Each row is one of 7 crystals of space group Pmm2 that contain nitrogen, and the columns give the density and lattice parameter a. The numbers are calculated, using PBEsol as implemented in the unnamed plane-wave code.

| crystal | density (g/cm³) | a (Å) |
|---|---|---|
| Al3InN4 | 4.5 | 3.19 |
| AlGaBiN | 6.8 | 3.23 |
| AlGa3Bi3N | 7.3 | 3.35 |
| TiNb3N4 | 7.8 | 2.95 |
| VMoN2 | 7.9 | 2.72 |
| TaNb3N4 | 10.1 | 2.95 |
| Hf3W5N8 | 15.6 | 2.94 |

The lattice parameter a spans from 2.72 Å for VMoN2 up to 3.35 Å for AlGa3Bi3N. As a rough pattern, crystals with a higher density tend to have a smaller lattice parameter a, though not every pair follows it. AlGa3Bi3N and Al3InN4 go against the trend. AlGa3Bi3N has the higher density of the two (7.3 g/cm³ versus 4.5 g/cm³), but its lattice parameter a of 3.35 Å is larger than the 3.19 Å we get for Al3InN4. Averaged over the 3 crystals that contain aluminium, the lattice parameter a is 3.26 Å. Over the remaining crystals it is 2.89 Å.